## Crystals of space group Pnnm and their calculated band gap, lattice parameter c and volume per atom

The table below lists the band gap, lattice parameter c and volume per atom of 15 crystals of space group Pnnm, as calculated with PBE in CP2K. The mean atomic mass is taken from the chemical formula and does not depend on the calculations.

```
crystal	band gap (eV)	mean atomic mass (u)	c (Å)	volume per atom (Å³)
MgB2C2	1.4	14.0	2.7805	9.5
MgSi2B2	0.0	20.4	3.4135	14.0
MnS2	0.0	39.7	3.3010	14.5
RuP2	0.5	54.3	2.9139	14.8
OsP2	0.8	84.1	2.9495	14.9
CoAs2	0.0	69.6	3.1212	15.8
MgGe2B2	0.0	38.2	3.5532	16.4
CuS2	0.0	42.6	3.6347	16.8
NiAs2	0.0	69.5	3.5989	16.9
OsAs2	0.5	113.4	3.0553	17.5
PtGe2	0.0	113.4	3.0270	18.5
PtAs2	0.0	115.0	3.9111	19.3
CoSb2	0.0	100.8	3.4329	21.0
OsSb2	0.4	144.6	3.2855	22.5
AuSe2	0.0	118.3	3.9408	26.7
```

Among all entries, AuSe2 shows the largest volume per atom and MgB2C2 the smallest volume per atom, with values of 26.7 Å³ and 9.5 Å³ respectively. Across the table, crystals with a larger volume per atom mostly have a higher mean atomic mass as well, although the link is not strict. A counterexample appears with MgGe2B2 and RuP2: with 16.4 Å³ against 14.8 Å³, MgGe2B2 has the larger volume per atom, and still its mean atomic mass is lower, at 38.2 u compared with 54.3 u. For the 3 entries that contain boron, the volume per atom averages 13.3 Å³, compared with 18.3 Å³ for all other entries. With one element stepping down its group through OsP2 14.9 Å³, OsAs2 17.5 Å³, OsSb2 22.5 Å³, the volume per atom rises from each member to the next.